**Crystals that contain aluminium, calculated mean nearest-neighbour distance, transverse speed of sound and density**

The mean nearest-neighbour distance, transverse speed of sound and density of 9 crystals that contain aluminium were calculated with MACE-MPA-0, using MACE, and are given in the table. Mean atomic mass is taken from the formula alone.

| crystal | mean nearest-neighbour distance (Å) | transverse speed of sound (km/s) | mean atomic mass (u) | density (g/cm³) |
|---|---|---|---|---|
| YSc2AlN4 (P2/m) | 2.234 | 5.2 | 32.7 | 4.67 |
| Al6WO12 (R-3) | 1.894 | 4.6 | 28.3 | 5.03 |
| Al4GaP5 (Imm2) | 2.379 | 4.0 | 33.3 | 2.66 |
| Al2NiRu (P4/mmm) | 2.560 | 4.0 | 53.4 | 6.88 |
| Al3Ga2InP6 (Pm) | 2.394 | 3.5 | 43.4 | 3.32 |
| Zr2AlRu3 (P-3m1) | 2.715 | 3.4 | 85.4 | 8.75 |
| Al2Ga4Sb3P3 (Cm) | 2.462 | 2.8 | 65.9 | 4.37 |
| Hf2AlC (Imm2) | 2.283 | 2.6 | 99.0 | 10.54 |
| AlCuIr (Imma) | 2.511 | 2.3 | 94.2 | 10.80 |

The transverse speed of sound of YSc2AlN4, 5.2 km/s, is the highest in the table. That of AlCuIr, 2.3 km/s, is the lowest. Crystals with a higher transverse speed of sound mostly have a lower mean atomic mass, with some exceptions. YSc2AlN4 and Al6WO12 go against this: YSc2AlN4 has the higher transverse speed of sound (5.2 km/s against 4.6 km/s) but the higher mean atomic mass (32.7 u against 28.3 u).